Crystals of space group P-3m1: elastic constant C44, bulk modulus and elastic constant C11

This table gives the elastic constant C44, bulk modulus and elastic constant C11 of 12 crystals of space group P-3m1 as calculated with PET-OMat-S in UPET 0.3.1. Mean atomic masses were worked out from the formulas and do not depend on the method of calculation.

| crystal | mean atomic mass (u) | C44 (GPa) | bulk modulus (GPa) | C11 (GPa) |
|---|---|---|---|---|
| WMo3N4 | 65.96 | 211 | 359.14 | 592.70 |
| HfNbN2 | 74.85 | 131 | 287.06 | 510.77 |
| Hf3CN2 | 95.92 | 172 | 244.16 | 450.02 |
| W2MoO9 | 50.64 | 193 | 209.82 | 388.67 |
| Sc2GaN3 | 33.61 | 73 | 197.19 | 380.10 |
| Zr8Al4CN3 | 55.73 | 90 | 124.94 | 231.95 |
| Al3NiCu2 | 44.46 | 41 | 133.19 | 226.84 |
| Gd2O3 | 72.50 | 68 | 137.00 | 225.22 |
| Ni2CuAuSn2 | 102.55 | 18 | 119.34 | 161.11 |
| MgTl2C2 | 91.42 | 2 | 54.13 | 105.70 |
| In2CuAu | 122.54 | 26 | 68.16 | 76.41 |
| BaMg2Bi2 | 120.78 | 20 | 32.17 | 58.11 |

In most pairs of crystals, the one with the higher elastic constant C44 also has the higher elastic constant C11. W2MoO9 and HfNbN2 go against this tendency: W2MoO9 has the higher elastic constant C44 (193 GPa against 131 GPa), yet its elastic constant C11 is lower, 388.67 GPa against 510.77 GPa. For the 5 crystals that contain nitrogen, the elastic constant C44 averages 135 GPa. The others average 53 GPa. In the elastic constant C44 column, the top value is found for WMo3N4 and the bottom value for MgTl2C2, 211 GPa and 2 GPa respectively.